**Band gap and effective hole mass for a set of crystals that contain selenium**

Here are 21 crystals that contain selenium with their band gap and effective hole mass, all calculated with GLLB-SC in GPAW. The structures come from an earlier relaxation with rev-vdW-DF2, not with the method used here. Calculations of this kind cannot show that all of these crystals can be made. Some of them exist only on paper.

```
crystal	band gap (eV)	hole mass (mₑ)
Mo4Te4SeS3 (Pm)	0.838	1.68
Ge4TeSeS2 (Cm)	1.307	1.27
Mo4Te2Se3S3 (Pm)	1.114	1.22
W4Se7S (P3m1)	1.290	1.13
WMoTe2SeS (P3m1)	0.841	1.06
W3MoTe2SeS5 (Pm)	1.409	1.00
Mo2SeS3 (P3m1)	1.171	0.86
W3MoSe3S5 (Pm)	1.453	0.83
HgPbSe2 (R3m)	1.293	0.81
WMoTe3Se (Pmm2)	0.961	0.66
ZrHfSn2Se4S4 (P3m1)	1.254	0.66
ZrPtSe2S2 (Pm)	0.663	0.61
Sn2SeS3 (P3m1)	1.345	0.61
ZnPbSe2 (P3m1)	1.267	0.59
Ge3PbTe2SeS (Pm)	0.658	0.50
Ge8Se7S (Pm)	1.319	0.49
W4Te7Se (Pm)	1.143	0.48
Zr3Hf2Se3S7 (P3m1)	1.153	0.40
Ge3SnTeSe3 (Pm)	0.969	0.39
Zr2SeS3 (P3m1)	1.346	0.39
Ge8Te3SeS4 (Cm)	0.804	0.24
```

The band gap is largest for W3MoSe3S5, at 1.453 eV, and smallest for Ge3PbTe2SeS, at 0.658 eV. Sorting by band gap does not bring the effective hole mass into any clear order in this set. Compare Ge4TeSeS2 and Ge8Se7S. Their band gap is nearly equal, 1.307 eV against 1.319 eV, yet the effective hole mass is 1.27 mₑ for the one and 0.49 mₑ for the other. Of the crystals in the table, 10 contain tellurium. Their mean band gap is 1.004 eV, against 1.232 eV for the others.